Calculations with r2SCAN+D3(BJ) in the unnamed code supply the substitution energy, distance to the site's neighbours and change in volume per atom of 7 point defects in crystals that contain selenium, and the table collects the results.

```json
[
  {"crystal": "ZrSn3Se8", "crystal structure": "P2/m", "defect": "Al-doped, cell of 36 atoms", "substitution energy (eV)": -0.373, "mean distance to neighbours (Å)": 2.5976, "change in volume (%)": -2.364},
  {"crystal": "SnSe2", "crystal structure": "CdI2 type", "defect": "Lu-doped, cell of 27 atoms", "substitution energy (eV)": -2.708, "mean distance to neighbours (Å)": 2.7845, "change in volume (%)": -0.889},
  {"crystal": "AlSe", "crystal structure": "P6_3mc", "defect": "Br-doped, cell of 48 atoms", "substitution energy (eV)": 1.293, "mean distance to neighbours (Å)": 2.6459, "change in volume (%)": -0.222},
  {"crystal": "TiMoSe2S2", "crystal structure": "P3m1", "defect": "Cl-doped, cell of 24 atoms", "substitution energy (eV)": -0.611, "mean distance to neighbours (Å)": 2.5149, "change in volume (%)": 0.193},
  {"crystal": "Ga3InTeSe3", "crystal structure": "P3m1", "defect": "Cl-doped, cell of 32 atoms", "substitution energy (eV)": 0.735, "mean distance to neighbours (Å)": 2.6278, "change in volume (%)": 0.495},
  {"crystal": "Ga8Se5S3", "crystal structure": "P3m1", "defect": "Sn-doped, cell of 48 atoms", "substitution energy (eV)": 1.838, "mean distance to neighbours (Å)": 2.6383, "change in volume (%)": 1.288},
  {"crystal": "WSe2", "crystal structure": "P6_3/mmc", "defect": "Sn-doped, cell of 24 atoms", "substitution energy (eV)": 3.308, "mean distance to neighbours (Å)": 2.9245, "change in volume (%)": 1.828}
]
```

On the whole, the change in volume per atom and the substitution energy rise together: where the change in volume per atom is larger, the substitution energy is mostly higher too, with some exceptions. A counterexample is provided by Lu-doped SnSe2, whose change in volume per atom of -0.889 % is larger than the -2.364 % of Al-doped ZrSn3Se8, while its substitution energy (-2.708 eV) is nevertheless lower than the -0.373 eV of Al-doped ZrSn3Se8. Of all the crystals in the table, Sn-doped WSe2 has the highest substitution energy, at 3.308 eV, whereas Lu-doped SnSe2 has the lowest substitution energy, at -2.708 eV. Each defect here is neutral, and its energy is calculated for atoms exchanged with the pure elements.